# Bulk modulus, Poisson's ratio, Young's modulus and transverse speed of sound of crystals of space group I-4m2

What follows are calculated bulk modulus, Poisson's ratio, Young's modulus and transverse speed of sound for 13 crystals of space group I-4m2. I did the calculations in MACE 0.3.16 at the MACE-MPA-0 level.

```
crystal,bulk modulus (GPa),Poisson's ratio,Young's modulus (GPa),transverse speed of sound (km/s)
ZrNbSi2O8,197.00,0.3087,226,4.340
TaFeO4,167.33,0.3354,165,3.091
ZnGaCuIr,162.55,0.3603,136,2.057
MnFeNi2,159.11,0.2699,220,3.260
AlIn2N3,136.81,0.3060,159,3.208
Ga2InB2P5,86.92,0.3139,97,3.016
AlIn2P3,78.84,0.3057,92,2.985
CeGd2O3,74.11,0.3491,67,1.868
In5AsP4,65.69,0.3197,71,2.391
AlIn2As3,58.66,0.3202,63,2.220
Mg2MnS3,52.79,0.3683,42,2.506
In3SbAs2,47.05,0.3244,50,1.869
Cd5Te4Se,34.00,0.3426,32,1.488
```

The spread in Young's modulus is set by ZrNbSi2O8, at 226 GPa, and Cd5Te4Se, at 32 GPa. As far as I can see, bulk modulus and Young's modulus tend to rise together here.

I'd point out TaFeO4 and MnFeNi2 as a counterexample. TaFeO4 has a bulk modulus of 167.33 GPa and MnFeNi2 one of 159.11 GPa, while their Young's moduli are 165 GPa and 220 GPa, so the Young's modulus of TaFeO4 is lower. The 3 crystals that contain arsenic have a mean Young's modulus of 61 GPa. For the others it is 124 GPa.